**Results for crystals of space group P3m1, volume per atom, formation energy and density**

All 13 crystals of space group P3m1 in the table were run through CP2K 2026.2 with optB88-vdW to obtain their volume per atom, formation energy and density.

\begin{tabular}{lrrr}
\hline
crystal & volume per atom (Å³) & formation energy (eV/atom) & density (g/cm³) \\
\hline
GeBi2Sb2Te7 & 34.5 & -0.18 & 6.527 \\
Bi2TeSe & 34.2 & -0.27 & 7.572 \\
Hg6Te3Se2S & 33.6 & -0.14 & 7.311 \\
AlGaInSb3 & 32.6 & -0.17 & 4.895 \\
Sb2TeSe & 31.9 & -0.15 & 5.858 \\
Ge2BiAsTe5 & 30.9 & -0.12 & 6.365 \\
GaIn5As5N & 27.0 & -0.01 & 5.288 \\
Au2BrCl & 25.7 & -0.02 & 8.230 \\
Sn2SeS3 & 24.6 & -0.40 & 4.649 \\
Ge5Se7S3 & 22.9 & -0.16 & 4.902 \\
Ta2NbReS8 & 19.5 & -1.10 & 6.384 \\
Zr2NbCN2 & 12.1 & -1.50 & 7.243 \\
TaWCN & 10.8 & -0.58 & 15.076 \\
\hline
\end{tabular}

Across these crystals, density and formation energy do not follow each other in any evident way.